## Crystals of space group C2/c that contain carbon: calculated density, lattice parameter c and volume per atom

Calculated values of the density, lattice parameter c and volume per atom are presented for 11 crystals of space group C2/c that contain carbon. The calculations were carried out with MACE 0.3.16 at the MACE-MPA-0 level.

| crystal | density (g/cm³) | c (Å) | volume per atom (Å³) |
|---|---|---|---|
| CO2 | 3.0 | 7.322 | 8.056 |
| Mn5C2 | 7.9 | 4.981 | 9.009 |
| Ti3CN2 | 5.2 | 5.224 | 9.681 |
| Li2CO3 | 2.0 | 6.336 | 10.152 |
| Ta3WC4 | 14.6 | 5.455 | 11.014 |
| Ta3NbC4 | 12.6 | 5.488 | 11.252 |
| ZrTa2C3 | 11.6 | 5.557 | 11.715 |
| Y2C2N4O | 4.0 | 6.031 | 12.606 |
| NaLiC2 | 1.5 | 6.146 | 14.602 |
| K2CO3 | 2.3 | 7.076 | 16.720 |
| SrC2 | 3.2 | 7.758 | 19.348 |

On the whole, the data show an inverse tendency, with a lower density mostly found alongside a larger lattice parameter c. Comparing SrC2 with NaLiC2 illustrates a departure from the trend. With a lattice parameter c of 7.758 Å against 6.146 Å, SrC2 might be expected to follow the pattern, yet its density of 3.2 g/cm³ is higher than the 1.5 g/cm³ found for NaLiC2. Values of the lattice parameter c range from 4.981 Å for Mn5C2 to 7.758 Å for SrC2. Among the 4 crystals that contain oxygen, the mean lattice parameter c is 6.691 Å. The remaining crystals have a mean of 5.801 Å.